Calculations with PBEsol in the unnamed code give the outward shift of the neighbours, maximum shift of a host atom and defect formation energy of the 10 point defects in crystals that contain germanium listed here.

\begin{tabular}{lrrrrr}
\hline
crystal & crystal structure & defect & mean outward shift of neighbours (Å) & max. shift of a host atom (Å) & defect formation energy (eV) \\
\hline
Si2Ge3Sn & I-4m2 & Sn-on-Ge antisite (next to 2 Si and 2 Sn), +1\% biaxial strain in the (001) plane, cell of 54 atoms & 0.120 & 0.121 & 0.32 \\
SiGeO4 & Pmn2\_1 & Ge vacancy, cell of 47 atoms & 0.048 & 0.125 & 11.33 \\
SiGe7 & P3m1 & Ge-on-Si antisite, cell of 72 atoms & 0.041 & 0.045 & -0.06 \\
WMoSi3Ge & Amm2 & Mo-on-Ge antisite, cell of 36 atoms & 0.002 & 0.025 & 2.99 \\
LaNi2Ge2 & I4/mmm & La vacancy, cell of 24 atoms & -0.002 & 0.035 & 4.61 \\
SiGeSn2O8 & P2/m & O vacancy (next to 1 Ge and 2 Sn), cell of 47 atoms & -0.056 & 0.167 & 3.60 \\
VW4Si7Ge3 & Cm & W vacancy (site 3 of 4), cell of 29 atoms & -0.066 & 0.168 & 3.20 \\
NiPd2RuGe2 & P-4m2 & Ni vacancy, cell of 23 atoms & -0.138 & 0.345 & 0.12 \\
Si9GeC2 & Cm & C vacancy (site 1 of 2), cell of 23 atoms & -0.246 & 1.785 & 0.13 \\
Si5Ge5Pb2 & P3m1 & Si vacancy (site 5 of 5), cell of 35 atoms & -0.478 & 0.529 & -0.58 \\
\hline
\end{tabular}

The maximum shift of a host atom and the outward shift of the neighbours broadly move in opposite directions: where the maximum shift of a host atom is larger, the outward shift of the neighbours is mostly smaller. One counterexample is the Sn-on-Ge antisite in Si2Ge3Sn, whose maximum shift of a host atom of 0.121 Å is larger than that of the Mo-on-Ge antisite in WMoSi3Ge (0.025 Å), although its outward shift of the neighbours, 0.120 Å, is larger than the 0.002 Å of the Mo-on-Ge antisite in WMoSi3Ge. Of the crystals in the table, the C vacancy in Si9GeC2 has the largest maximum shift of a host atom at 1.785 Å, and the Mo-on-Ge antisite in WMoSi3Ge has the smallest, at 0.025 Å. The defects are neutral, and their energies are for atoms exchanged with the pure elements.